### Point defects in crystals that contain silicon: maximum shift of a host atom and outward shift of the neighbours

For this table we took 10 point defects in crystals that contain silicon and ran Tersoff calculations in LAMMPS 22 Jul 2025 to get their maximum shift of a host atom and outward shift of the neighbours.

| crystal | crystal structure | defect | max. shift of a host atom (Å) | mean outward shift of neighbours (Å) |
|---|---|---|---|---|
| Si3C | P-4m2 | C-on-Si antisite (next to 2 C), +1.2% biaxial strain in the (001) plane, cell of 32 atoms | 0.37 | -0.36 |
| SiO2 | P4_12_12 | O vacancy, cell of 23 atoms | 1.12 | -0.28 |
| Si3Ge5 | Cm | Si-on-Ge antisite (site 4 of 10), cell of 32 atoms | 0.04 | -0.03 |
| Si3Ge2 | R3m | Si-on-Ge antisite (next to 4 Ge), cell of 40 atoms | 0.03 | -0.03 |
| Si7Ge | C2/m | Ge-on-Si antisite (site 1 of 7), cell of 32 atoms | 0.04 | 0.03 |
| Si3Ge | R3m | Ge-on-Si antisite (next to 4 Si), cell of 64 atoms | 0.04 | 0.03 |
| SiC | P6_3mc | Si-on-C antisite (site 2 of 3), cell of 48 atoms | 0.14 | 0.08 |
| Si2Ge | I-4m2 | Si vacancy (next to 4 Ge), cell of 29 atoms | 0.13 | 0.13 |
| SiGe7 | P-4m2 | Ge vacancy (site 1 of 4), cell of 31 atoms | 0.17 | 0.14 |
| Si13Ge | Cm | Si vacancy (site 13 of 13), cell of 27 atoms | 0.22 | 0.19 |

For maximum shift of a host atom, the range ran from 0.03 Å for the Si-on-Ge antisite in Si3Ge2 up to 1.12 Å for the O vacancy in SiO2. Knowing the outward shift of the neighbours of a crystal in this set told us little about its maximum shift of a host atom. Among the 7 crystals that contain germanium, the average maximum shift of a host atom was 0.10 Å, against 0.54 Å among all the others.